Using UPET with PET-OMAD-S, we calculated the Poisson's ratios of 14 crystals that contain indium. Here are the numbers. We list the mean atomic mass for reference. It is taken from the formula rather than computed.

| crystal | Poisson's ratio | mean atomic mass (u) |
|---|---|---|
| Sc2Al2InN5 (C2/m) | 0.2211 | 33 |
| ZrHfIn2 (Pmc2_1) | 0.2985 | 125 |
| AlGa2InSb4 (Cm) | 0.2777 | 96 |
| In2AsP (Pmn2_1) | 0.3003 | 84 |
| InAg3Au3Sn (P3m1) | 0.4146 | 144 |
| InN (NiAs type) | 0.3785 | 64 |
| Na3ScIn2S6 (C2/m) | 0.2498 | 45 |
| YAl2InN4 (C2/m) | 0.2503 | 39 |
| In2Au2Te3S (C2) | 0.3214 | 130 |
| TaInSe2S2 (P2_1/c) | 0.2768 | 86 |
| InP (wurtzite) | 0.2967 | 73 |
| AlIn3N4 (Pm-3m) | 0.2504 | 53 |
| RbIn3Se2 (P6/mmm) | 0.4180 | 98 |
| GaIn3Sb2As2 (P-4m2) | 0.2939 | 101 |

For the Poisson's ratio, the range runs from 0.2211 for Sc2Al2InN5 up to 0.4180 for RbIn3Se2. The Poisson's ratio and the mean atomic mass mostly move together here. A crystal with a higher Poisson's ratio usually also has a higher mean atomic mass. The trend does not hold for InN and GaIn3Sb2As2. The Poisson's ratio is 0.3785 for InN and 0.2939 for GaIn3Sb2As2, while the mean atomic mass is 64 u for InN, which is lower than the 101 u of GaIn3Sb2As2. For InAg3Au3Sn the Poisson's ratio is 0.4146 and for RbIn3Se2 it is 0.4180, which is nearly the same. The mean atomic masses differ clearly, though, at 144 u and 98 u. Among the 4 crystals that contain aluminium, the mean Poisson's ratio comes to 0.2499. The other crystals reach a mean of 0.3249.